## Computed mean nearest-neighbour distance and density for crystals that contain indium

We calculated the mean nearest-neighbour distance and density of 10 crystals that contain indium with SevenNet-0 in SevenNet and list the results below. Unlike the other columns, the mean atomic mass comes from the formula, not from the calculations.

```
crystal,mean nearest-neighbour distance (Å),mean atomic mass (u),density (g/cm³)
ZnIn2SnO6 (P-6m2),2.0661,51.0,6.4
Ca2InPd2 (C2/c),2.8558,81.6,5.7
In3As2N (P3m1),2.4189,84.7,5.7
InTe (rock salt),3.1527,121.2,6.4
YIn3N4 (Pm-3m),2.3875,61.2,7.5
Al2In3BN6 (Cm),1.8672,41.1,5.5
In4Bi3As (P-43m),2.8264,145.1,6.4
Al2GaInSb4 (I-42m),2.7203,90.7,4.7
KInSe2 (I-42d),2.7919,78.0,3.8
In6IrGe2O8 (Fm-3m),2.0735,67.9,7.1
```

Ordered by mean atomic mass, the crystals fall roughly into the same order of mean nearest-neighbour distance. In3As2N is an exception: its mean atomic mass is higher than that of KInSe2 (84.7 u against 78.0 u), yet its mean nearest-neighbour distance is smaller (2.4189 Å against 2.7919 Å). The smallest mean nearest-neighbour distance, 1.8672 Å, belongs to Al2In3BN6, and the largest, 3.1527 Å, to InTe.